**Electron affinity, minimum direct gap and ionisation energy in a set of films that contain silicon**

For 12 films that contain silicon, the table lists the electron affinity, minimum direct gap and ionisation energy as computed with PBE0@PBE. I ran all calculations in GPAW. For the crystal structures, I relied on a prior relaxation performed with PBE.

| crystal | crystal structure | film | electron affinity (eV) | minimum direct gap (eV) | ionisation energy (eV) |
|---|---|---|---|---|---|
| SiCO4(010) | Cc | 7.8 Å | 1.81 | 8.5 | 10.343 |
| ZrSiO4(110) | I4_1/amd | 7.1 Å | 2.55 | 6.9 | 9.438 |
| MgSiO3(0001) | R-3 | 9.2 Å | 0.63 | 6.4 | 6.862 |
| SiO2(0001) | P3_121 | 9.2 Å | 3.90 | 6.3 | 10.171 |
| SiGeO4(001) | P2_1 | 14.3 Å | 4.66 | 5.3 | 9.921 |
| SiGeN2O(100) | P2_1 | 9.7 Å | 3.12 | 5.1 | 8.111 |
| Si5Se2O8(0001) | – | 9 Å, Se at the surface | 3.27 | 4.3 | 7.567 |
| MgSiN2(100) | Pna2_1 | 8.0 Å | 1.98 | 4.2 | 6.105 |
| SiSe2(110) | I-42d | 6.0 Å | 3.69 | 3.5 | 7.189 |
| ZnSiN2(11-20) | P3m1 | 7.7 Å | 3.41 | 3.2 | 6.605 |
| Si5Ge(11-20) | P3m1 | 5.9 Å, H-capped | 2.75 | 2.8 | 5.569 |
| SiGe6(100) | C2/m | 16.3 Å, H-capped | 3.23 | 2.1 | 5.089 |

A larger minimum direct gap mostly goes along with a higher ionisation energy in this set. An exception: MgSiO3(0001) has a larger minimum direct gap than SiGeN2O(100) (6.4 eV against 5.1 eV), yet its ionisation energy of 6.862 eV is lower than the 8.111 eV of SiGeN2O(100). I find another exception in ZrSiO4(110) and SiO2(0001). With 6.9 eV against 6.3 eV, ZrSiO4(110) has the larger minimum direct gap, but its ionisation energy is lower than that of SiO2(0001), at 9.438 eV compared with 10.171 eV. The 7 crystals that contain oxygen have a mean minimum direct gap of 6.1 eV, against 3.2 eV for the rest.